### Crystals of three elements: mean nearest-neighbour distance and density

For 13 crystals of three elements, the mean nearest-neighbour distance and density were calculated with SevenNet-0 in SevenNet 0.13.0 and collected in the table below. The mean atomic mass was worked out from the formula and was not part of the computed results.

| crystal | mean atomic mass (u) | mean nearest-neighbour distance (Å) | density (g/cm³) |
|---|---|---|---|
| Si3SnO8 (P3) | 27.6 | 1.6484 | 2.539 |
| NaYSe2 (R-3m) | 67.5 | 2.9274 | 4.285 |
| TiV3O8 (Pmm2) | 27.4 | 1.9132 | 4.343 |
| In3SbP2 (P3m1) | 88.0 | 2.6166 | 4.939 |
| Cr2CuO4 (spinel) | 33.1 | 2.0051 | 5.103 |
| SnSiO4 (P2_12_12) | 35.1 | 1.8516 | 5.823 |
| GdScO3 (Pnma) | 50.0 | 2.1429 | 6.490 |
| HfB2O5 (P2_1/c) | 35.0 | 1.5401 | 6.721 |
| VBiO3 (R3m) | 61.6 | 2.0428 | 7.578 |
| Ni3PdSi2 (P-3m1) | 56.4 | 2.3795 | 7.909 |
| EuCo2Ge2 (I4/mmm) | 83.0 | 2.5081 | 8.175 |
| TaWSi4 (P4/nmm) | 79.5 | 2.6327 | 9.220 |
| TiW3C2 (P6_3/mmc) | 103.9 | 2.2624 | 13.501 |

A larger mean nearest-neighbour distance tended to go with a higher mean atomic mass in this table. An example that did not follow was NaYSe2 against TiW3C2. The mean nearest-neighbour distance was 2.9274 Å for NaYSe2 and 2.2624 Å for TiW3C2, yet the mean atomic mass of NaYSe2 (67.5 u) was lower than that of TiW3C2 (103.9 u). Another exception was found for TiV3O8, which had a larger mean nearest-neighbour distance than HfB2O5 (1.9132 Å and 1.5401 Å) but a mean atomic mass that was lower (27.4 u and 35.0 u).